Crystals of space group R3m that contain sulfur, calculated formation energy and band gap

This table gives 11 crystals of space group R3m that contain sulfur with their formation energy and band gap, calculated in Quantum ESPRESSO with PBE. Mean atomic mass is taken from the formula alone.

```
crystal     formation energy (eV/atom)  mean atomic mass (u)  band gap (eV)
Zn4CdSeS4                      -0.7445                  58.1           0.70
Sc4CdAs4S                      -0.8520                  62.4           1.41
Pb7SeS6                        -0.4007                 123.0           0.99
Hg7Se5S2                       -0.1927                 133.1           0.00
Zn5Te4S                        -0.4836                  86.9           0.50
Ge3PbSe3S                      -0.2825                  86.8           0.45
Hg5TeSe2S2                     -0.1382                 135.3           0.00
MgHg4S5                        -0.3838                  98.7           0.00
Mg2Zn3S5                       -1.0476                  40.5           2.28
Cd7Se5S2                       -0.6337                  89.0           0.51
Zn7Se5S2                       -0.7264                  65.5           1.18
```

Series with one element going down its group: Zn7Se5S2 1.18 eV, Cd7Se5S2 0.51 eV, Hg7Se5S2 0.00 eV. Band gap falls at each step. Crystals with a higher formation energy mostly have a smaller band gap, with some exceptions.

Pb7SeS6 and Cd7Se5S2 go against this: Pb7SeS6 has the higher formation energy (-0.4007 eV/atom against -0.6337 eV/atom) but the larger band gap (0.99 eV against 0.51 eV). For the 3 crystals that contain mercury, mean band gap is 0.00 eV. For all others it is 1.00 eV.